### Band gaps computed for crystals that contain sulfur

11 crystals that contain sulfur were calculated with optB88-vdW in CP2K 2026.2. The table gives their band gaps. All geometries come from a prior relaxation with PBE+D3(BJ). The mean atomic mass is not a calculated result. It follows from the formula.

<table>
<tr><th>crystal</th><th>band gap (eV)</th><th>mean atomic mass (u)</th></tr>
<tr><td>ReMoTe2S2 (P3m1)</td><td>0.000</td><td>100.25</td></tr>
<tr><td>WSeS (R3m)</td><td>0.822</td><td>98.29</td></tr>
<tr><td>TaW3SeS7 (P3m1)</td><td>0.000</td><td>86.32</td></tr>
<tr><td>Sn2Se3S (P2/m)</td><td>0.498</td><td>84.40</td></tr>
<tr><td>NbWTeS3 (P-6m2)</td><td>0.000</td><td>83.42</td></tr>
<tr><td>ZrSnTeSeS2 (P3m1)</td><td>0.000</td><td>80.10</td></tr>
<tr><td>PtSnS4 (P3m1)</td><td>0.364</td><td>73.67</td></tr>
<tr><td>Mo2TeS3 (Imm2)</td><td>0.287</td><td>69.28</td></tr>
<tr><td>WMo3Se2S6 (P-6m2)</td><td>0.748</td><td>68.50</td></tr>
<tr><td>HfMoS4 (P-6m2)</td><td>0.000</td><td>67.11</td></tr>
<tr><td>Zr2SeS3 (P3m1)</td><td>0.442</td><td>59.60</td></tr>
</table>

In this set, mean atomic mass shows no clear dependence on band gap. 4 entries contain tellurium. Their band gap averages 0.072 eV, compared with 0.411 eV for the others.